**Results for crystals that contain aluminium: Debye temperature, Young's modulus, bulk modulus and formation energy**

Calculated Debye temperature, Young's modulus, bulk modulus and formation energy (method PET-MAD-S 1.6, code UPET 0.3.1) are tabulated for 9 crystals that contain aluminium.

```
crystal,structure,elastic Debye temperature (K),Young's modulus (GPa),bulk modulus (GPa),formation energy (eV/atom)
Ta4Al3,P6/mmm,405.70,280,174.78,-0.31
Th3Al2GaRh3,Amm2,240.21,105,110.42,-0.98
Al6P5N,P31m,595.37,141,96.16,-0.78
Al5B2As5P2,R3m,467.72,130,83.03,-0.34
Al2InAsP4,P3m1,336.90,73,70.19,-0.30
AlGaIn3P5,Cm,342.36,94,69.37,-0.46
Al4SbAsP2,Amm2,396.97,97,67.06,-0.53
AlIn6P7,R3m,304.67,82,66.81,-0.41
Al3Ga4As7,R3m,343.88,100,66.04,-0.52
```

Across the table, Young's modulus and Debye temperature largely rise together. Compare Th3Al2GaRh3 and AlGaIn3P5: Young's modulus 105 GPa and 94 GPa, Debye temperature 240.21 K and 342.36 K. Despite the higher Young's modulus, Th3Al2GaRh3 has the lower Debye temperature. In the table, Th3Al2GaRh3 has the lowest Debye temperature, 240.21 K, and Al6P5N the highest, 595.37 K.

Whether every crystal here can be synthesised is not established by the calculations, and some are purely hypothetical.